Here are calculated band gaps for 9 crystals of space group I4/mmm that contain carbon. The calculations were done with LAK in VASP 6.6.1. Structure relaxation was done earlier with r2SCAN, and I kept those structures here. The mean atomic mass needs no calculation and follows directly from each formula.

| crystal | band gap (eV) | mean atomic mass (u) |
|---|---|---|
| Hf4CN2 | 0.0 | 107.71 |
| Hf2TiCN2 | 0.0 | 74.15 |
| BaC2 | 2.0 | 53.78 |
| Zr2BC2 | 0.0 | 43.46 |
| SrC2 | 2.1 | 37.21 |
| Sc2BC2 | 0.0 | 24.95 |
| CaC2 | 1.9 | 21.37 |
| MgC2 | 2.3 | 16.11 |
| Li2CN2 | 3.8 | 10.78 |

On the whole, mean atomic mass falls as band gap rises in this table, with some exceptions. One exception is BaC2: its band gap is larger than that of Sc2BC2 (2.0 eV against 0.0 eV), yet its mean atomic mass is higher (53.78 u against 24.95 u). MgC2 2.3 eV, CaC2 1.9 eV, SrC2 2.1 eV, BaC2 2.0 eV: here the band gap shows no steady trend down the group.